We calculated the density of states near the Fermi level, defect formation energy and maximum shift of a host atom of 10 hydrogen interstitials. The method was PBE. The calculations ran in the unnamed plane-wave code.

| crystal | crystal structure | defect | DOS within 0.4 eV of the Fermi level (states/eV per atom) | defect formation energy (eV) | max. shift of a host atom (Å) |
|---|---|---|---|---|---|
| Mo | bcc | H interstitial, cell of 33 atoms | 0.664 | 0.626 | 0.1 |
| WP | Pnma | H interstitial, cell of 33 atoms | 0.473 | 0.977 | 0.1 |
| TaWN2 | Pmm2 | H interstitial, cell of 25 atoms | 0.402 | 1.524 | 0.1 |
| Al | P6_3/mmc | H interstitial, cell of 49 atoms | 0.395 | 0.661 | 0.2 |
| AlCu | P4/mmm | H interstitial, cell of 33 atoms | 0.312 | 1.044 | 0.3 |
| Pd3PtGe4 | Pm | H interstitial, cell of 33 atoms | 0.305 | 1.036 | 0.2 |
| Al2Ir | P4/mmm | H interstitial, cell of 25 atoms | 0.279 | −0.609 | 0.2 |
| BaSrNb2O6 | P4/mmm | H interstitial, cell of 31 atoms | 0.246 | 1.353 | 0.6 |
| SiGe2Pb | R3m | H interstitial, cell of 29 atoms | 0.228 | 0.830 | 0.5 |
| Sr4Au3PtAs4 | P6_3/mmc | H interstitial, cell of 25 atoms | 0.217 | 0.506 | 0.2 |

Compare the maximum shift of a host atom with the density of states near the Fermi level. Where the maximum shift of a host atom is larger, the density of states near the Fermi level tends to be lower. Compare the H interstitial in AlCu with the H interstitial in Sr4Au3PtAs4. The H interstitial in AlCu has a maximum shift of a host atom of 0.3 Å, the H interstitial in Sr4Au3PtAs4 one of 0.2 Å. Still, the H interstitial in AlCu has a higher density of states near the Fermi level, with 0.312 states/eV per atom against 0.217 states/eV per atom. No crystal in the table has a density of states near the Fermi level above that of the H interstitial in Mo, which is 0.664 states/eV per atom. No crystal has one below that of the H interstitial in Sr4Au3PtAs4, which is 0.217 states/eV per atom.